### Work function and density of states near the Fermi level computed for films that contain niobium

Table 1 gives calculated values of work function and density of states near the Fermi level for 8 films that contain niobium. The calculations used LDA and were run in VASP.

| crystal | crystal structure | film | work function (eV) | DOS within 0.2 eV of the Fermi level (states/eV per atom) |
|---|---|---|---|---|
| Nb2W3Mo2(100) | C2/m | 4.9 Å | 4.2 | 1.4 |
| Ta5Nb2W7(100) | – | 11 Å, Nb at the surface | 4.2 | 1.1 |
| NbMnGe(10-10) | P-62m | 11.0 Å | 4.4 | 1.0 |
| NbWMo(010) | Fmm2 | 11.2 Å | 4.8 | 0.8 |
| NbW2CN2(11-20) | P-6m2 | 8.7 Å | 4.8 | 0.4 |
| TaNbC2(11-20) | P-6m2 | 9.2 Å | 4.4 | 0.4 |
| Ta2NbAl9(100) | C2/m | 20.4 Å | 4.5 | 0.3 |
| NbSiC2(10-10) | P6_3mc | 13.8 Å | 4.9 | 0.3 |

Crystals with a higher density of states near the Fermi level tend to have a smaller work function. A counterexample is found in NbWMo(010) and TaNbC2(11-20). With 0.8 states/eV per atom against 0.4 states/eV per atom, NbWMo(010) has the higher density of states near the Fermi level. With 4.8 eV against 4.4 eV, its work function is still larger than that of TaNbC2(11-20). Averaged over the 3 crystals that contain carbon, the density of states near the Fermi level is 0.4 states/eV per atom. For the rest of the table the mean is 0.9 states/eV per atom.